This table contains effective electron mass and shear modulus of 9 crystals that contain indium. The values come from r2SCAN calculations run in VASP 6.6.1. The mean atomic mass is not a calculated result. It follows from the chemical formula.

| crystal | electron mass (mₑ) | shear modulus (GPa) | mean atomic mass (u) |
|---|---|---|---|
| AlIn3Sb2P2 (Amm2) | 0.062 | 29.74 | 84.6 |
| AlIn2N3 (I-4m2) | 0.120 | 73.03 | 49.8 |
| InI (CsCl type) | 0.295 | 6.97 | 120.9 |
| ScInN2 (Pmm2) | 0.268 | 50.13 | 46.9 |
| Ga4InAs5 (I-4) | 0.041 | 43.13 | 76.8 |
| Y2ScInN4 (P2/m) | 0.324 | 112.51 | 49.2 |
| GaIn2AsP2 (Cm) | 0.066 | 37.79 | 72.7 |
| GaIn2As2P (I-4m2) | 0.038 | 35.84 | 80.0 |
| In2CdSnP4 (I-42m) | 0.072 | 33.23 | 73.1 |

A higher mean atomic mass mostly goes with a lower shear modulus in this table. The tendency does not hold for AlIn2N3 compared with ScInN2. With mean atomic mass values of 49.8 u and 46.9 u, their shear moduli are 73.03 GPa and 50.13 GPa, so the shear modulus of AlIn2N3 is higher.